For 9 crystals of space group I4mm that contain oxygen, the mean nearest-neighbour distance, lattice parameter c and density were calculated with PET-OMAD-S+D3(BJ) in UPET 0.3.1. The results are listed in the table below. Calculations of this kind do not show whether all of these crystals can be made. Some of them exist only on paper.

| crystal | mean nearest-neighbour distance (Å) | c (Å) | density (g/cm³) |
|---|---|---|---|
| BaSrTi2O6 | 2.0866 | 7.8323 | 5.8 |
| SrLaGaO4 | 2.0808 | 12.2646 | 6.6 |
| HfTiPb2O6 | 2.0513 | 8.1178 | 9.5 |
| TaNbO5 | 1.9007 | 9.5333 | 4.5 |
| TaSbO5 | 1.8964 | 9.1041 | 5.0 |
| HfWO5 | 1.8623 | 9.5683 | 5.5 |
| TiWO5 | 1.8438 | 9.1918 | 4.3 |
| TaVO5 | 1.7924 | 9.1360 | 4.4 |
| WSiO5 | 1.7135 | 8.4666 | 4.7 |

SrLaGaO4 has the largest lattice parameter c in the table (12.2646 Å). The smallest lattice parameter c is found for BaSrTi2O6 (7.8323 Å). Here the density and the lattice parameter c do not vary together in any recognizable way.